### A table of density and volume per atom for crystals of space group P2_1/c that contain oxygen

For 8 crystals of space group P2_1/c that contain oxygen, we calculated the density and volume per atom using PET-MAD-S 1.6 as implemented in UPET 0.3.1, and the results are collected here. Mean atomic masses are taken from the chemical formulas rather than from the calculations.

| crystal | mean atomic mass (u) | density (g/cm³) | volume per atom (Å³) |
|---|---|---|---|
| SrCrO4 | 33.9 | 3.944 | 14.289 |
| TiO2 | 26.6 | 4.497 | 9.830 |
| LuScAl2O6 | 37.0 | 5.577 | 11.014 |
| ZrO2 | 41.1 | 5.771 | 11.818 |
| La2MgTiO6 | 44.6 | 6.103 | 12.134 |
| Sr2ZnWO6 | 52.0 | 6.912 | 12.502 |
| WMoO4 | 57.3 | 8.667 | 10.978 |
| HfO2 | 70.2 | 10.069 | 11.571 |

Crystals with a higher mean atomic mass tend to have a higher density as well. Compare SrCrO4 and TiO2: the mean atomic mass is higher for SrCrO4 (33.9 u against 26.6 u), while the density of SrCrO4 is lower (3.944 g/cm³ against 4.497 g/cm³). What makes SrCrO4 less dense than TiO2, even with heavier atoms, is the volume per atom, 14.289 Å³ compared with 9.830 Å³. The density is highest for HfO2 (10.069 g/cm³) and lowest for SrCrO4 (3.944 g/cm³). The series TiO2 4.497 g/cm³, ZrO2 5.771 g/cm³, HfO2 10.069 g/cm³ shows a density that increases at every step down the group.